The values in the table are the longitudinal speed of sound and formation energy of 10 crystals that contain mercury, each calculated with r2SCAN in VASP.

| crystal | longitudinal speed of sound (km/s) | formation energy (eV/atom) |
|---|---|---|
| MgHgSn2As4 (I-4) | 4.0 | -0.23 |
| In2HgTe4 (I-42m) | 2.7 | -0.41 |
| HgCdSe2 (P4/mmm) | 3.5 | -0.37 |
| HgP4 (P2_1/c) | 3.9 | 0.02 |
| Hg3PbTe4 (Pm-3m) | 2.8 | -0.13 |
| GaHgSbTe (R3m) | 3.3 | -0.21 |
| YHg (CsCl type) | 3.5 | -0.61 |
| CdHg4Se5 (Imm2) | 3.1 | -0.34 |
| YHg (R-3m) | 3.3 | -0.47 |
| HgCdSe2 (R3m) | 3.2 | -0.49 |

The highest longitudinal speed of sound belonged to MgHgSn2As4 (4.0 km/s), the lowest to In2HgTe4 (2.7 km/s). There was no obvious pattern connecting the formation energy to the longitudinal speed of sound in this set. Averaged over the 3 crystals that contain tellurium, the longitudinal speed of sound came to 2.9 km/s. For the others it was 3.5 km/s.